# Formation energy, density and volume per atom, computed for crystals of three elements

GPAW calculations with PBE supplied the formation energy, density and volume per atom of the 14 crystals of three elements tabulated below. The mean atomic mass is not a calculated result. It follows from the chemical formula.

| crystal | mean atomic mass (u) | formation energy (eV/atom) | density (g/cm³) | volume per atom (Å³) |
|---|---|---|---|---|
| K3CrF7 (P4/mbm) | 27 | -2.719 | 2.762 | 16.521 |
| Cs5AgS3 (P-62m) | 97 | -0.826 | 3.733 | 42.928 |
| TiCrO4 (Cmmm) | 27 | -2.403 | 4.431 | 10.236 |
| CuInS2 (C2/m) | 61 | -0.315 | 5.510 | 18.268 |
| V4P2C (P-62m) | 40 | -0.796 | 5.519 | 11.937 |
| In4Te3S (Cmmm) | 109 | -0.312 | 5.701 | 31.826 |
| CoPtSi4 (R-3m) | 61 | -0.441 | 6.950 | 14.588 |
| MgCo6Ge6 (P6/mmm) | 63 | -0.226 | 7.861 | 13.223 |
| Nb2MoN3 (P-3m1) | 54 | -0.679 | 8.507 | 10.534 |
| ScGa2Au (Heusler) | 95 | -0.411 | 8.822 | 17.946 |
| Ni3AuSn2 (P-3m1) | 102 | -0.118 | 11.041 | 15.302 |
| CoPt3Si4 (I4mm) | 95 | -0.527 | 11.205 | 14.014 |
| NbW3C4 (P4/mmm) | 87 | -0.001 | 13.508 | 10.640 |
| Au4PbBi (F-43m) | 201 | -0.074 | 14.927 | 22.323 |

Crystals with a higher density tend to have a higher formation energy as well. Nb2MoN3 runs against this tendency: its density of 8.507 g/cm³ is higher than that of CuInS2 (5.510 g/cm³), yet its formation energy, -0.679 eV/atom, is lower than the -0.315 eV/atom of CuInS2. Between K3CrF7, at -2.719 eV/atom, and NbW3C4, at -0.001 eV/atom, lie all other formation energies of the table.